# A table of volume per atom and band gap for crystals with the cubic perovskite structure that contain fluorine

Let me start with what is in the table: 6 crystals with the cubic perovskite structure that contain fluorine and their volume per atom and band gap, each value from an unnamed-code calculation with PBE.

```
crystal,volume per atom (Å³),band gap (eV)
ZrTlF3,17.47,0.0
NaWF3,13.43,0.0
RbWF3,18.27,0.0
BaAgF3,19.20,0.3
NaHgF3,18.98,0.4
NaMgF3,12.37,5.9
```

Knowing the volume per atom of one of these crystals wouldn't let us guess its band gap with any confidence. If we take just the 3 crystals that contain sodium, their band gap averages 2.1 eV, against 0.1 eV for the other crystals.